Computed surface energy and mean nearest-neighbour distance of films with (0001) faces

For 18 films with (0001) faces the surface energy and mean nearest-neighbour distance were computed with PET-OMat-S, using UPET, and the results are listed below.

\begin{tabular}{lrrrr}
\hline
crystal & crystal structure & film & surface energy (J/m²) & mean nearest-neighbour distance (Å) \\
\hline
Al2S3(0001) & R-3c & 8.2 Å & 0.008 & 2.377 \\
Pb(0001) & hcp & 14.9 Å & 0.251 & 3.483 \\
Sr3CrN3(0001) & P6\_3/m & 10.4 Å & 0.462 & 2.098 \\
Ce2O3(0001) & P-3m1 & 11.9 Å & 0.633 & 2.384 \\
CuAu2(0001) & P-3m1 & 6.6 Å & 0.637 & 2.675 \\
Al(0001) & P6\_3/mmc & 7.1 Å & 0.742 & 2.840 \\
AlN(0001) & P6\_3/mmc & 6.3 Å & 0.753 & 1.914 \\
V3S4(0001) & P6\_3/m & 6.4 Å & 0.813 & 2.265 \\
Lu(0001) & hcp & 13.7 Å & 0.866 & 3.356 \\
ScAu3(0001) & P6\_3/mmc & 12.0 Å & 0.972 & 2.881 \\
Gd2O3(0001) & R-3c & 7.5 Å & 1.145 & 2.204 \\
TaGe2(0001) & P6\_222 & 9.0 Å & 1.497 & 2.659 \\
CrSi2(0001) & P6\_222 & 6.4 Å & 1.741 & 2.450 \\
Co(0001) & hcp & 5.9 Å & 2.135 & 2.445 \\
Mn3Pt(0001) & P6\_3/mmc & 8.0 Å & 2.175 & 2.464 \\
SiO2(0001) & P3\_121 & 7.3 Å & 2.241 & 1.592 \\
IrRu2(0001) & CdI2 type & 6.6 Å & 2.752 & 2.661 \\
NiRe3(0001) & P6\_3/mmc & 6.6 Å & 2.854 & 2.621 \\
\hline
\end{tabular}

At the top end of the mean nearest-neighbour distance column sits Pb(0001) with 3.483 Å. At the bottom end sits SiO2(0001) with 1.592 Å. Comparing the surface energy with the mean nearest-neighbour distance across the table, no obvious trend shows up. With surface energies of 0.742 J/m² and 0.753 J/m², Al(0001) and AlN(0001) are very close in surface energy. Their mean nearest-neighbour distances, 2.840 Å and 1.914 Å, are not.